Density, mean nearest-neighbour distance and formation energy of crystals that contain platinum

The density, mean nearest-neighbour distance and formation energy shown here for 12 crystals that contain platinum were obtained by calculation, with PET-OMat-S as the method and UPET 0.3.1 as the program.

```
crystal         structure  density (g/cm³)  mean nearest-neighbour distance (Å)  formation energy (eV/atom)
Pd5Pt3Mo4              C2           13.668                                2.738                     -0.2306
NiPtGe2            P2_1/m           10.802                                2.424                     -0.3830
Pt4SiGe              C2/m           14.856                                2.477                     -0.5534
YPt2Si2            P4/nmm           10.235                                2.573                     -1.1000
PtIr3Ru2Si3          Amm2           13.653                                2.389                     -0.3603
Ni3Pt                C2/m           12.717                                2.532                     -0.0620
Zr4Pd3PtSi2Ge2         Pm            8.806                                2.610                     -0.9925
Al8Cu3Pt             C222            5.423                                2.563                     -0.2807
Fe5Co4Pt           P4/mmm            9.841                                2.476                     -0.0741
NiPtGe3              P3m1            9.315                                2.501                     -0.1482
VNiPt                C2/c           12.865                                2.612                     -0.4281
V2Zn5Pt              C222            8.929                                2.667                     -0.0753
```

The highest formation energy in the table belongs to Ni3Pt, at -0.0620 eV/atom, and the lowest to YPt2Si2, at -1.1000 eV/atom. In this set, the density does not follow the formation energy in any recognisable way. Among the crystals, 4 contain silicon. Their mean formation energy is -0.7516 eV/atom, whereas that of the others is -0.2102 eV/atom.